### Calculated values of density and mean nearest-neighbour distance for crystals that contain sulfur

Calculations with rev-vdW-DF2 in VASP supply the density and mean nearest-neighbour distance of 9 crystals that contain sulfur, and the table collects the results.

| crystal | density (g/cm³) | mean nearest-neighbour distance (Å) |
|---|---|---|
| Cr4S3I4O (Pmm2) | 4.75 | 2.417 |
| InS (C2/m) | 5.17 | 2.564 |
| TiWS4 (Cm) | 5.47 | 2.412 |
| HfS2 (CdI2 type) | 6.12 | 2.543 |
| V2WSe4S2 (P3m1) | 6.19 | 2.463 |
| ReMoS4 (R3m) | 6.43 | 2.408 |
| HgWSO6 (P-42_1m) | 6.81 | 1.771 |
| WMoSe3S (P3m1) | 7.64 | 2.502 |
| HgS (Cmcm) | 8.64 | 2.678 |

In this table, the mean nearest-neighbour distance and the density show no clear relation to each other.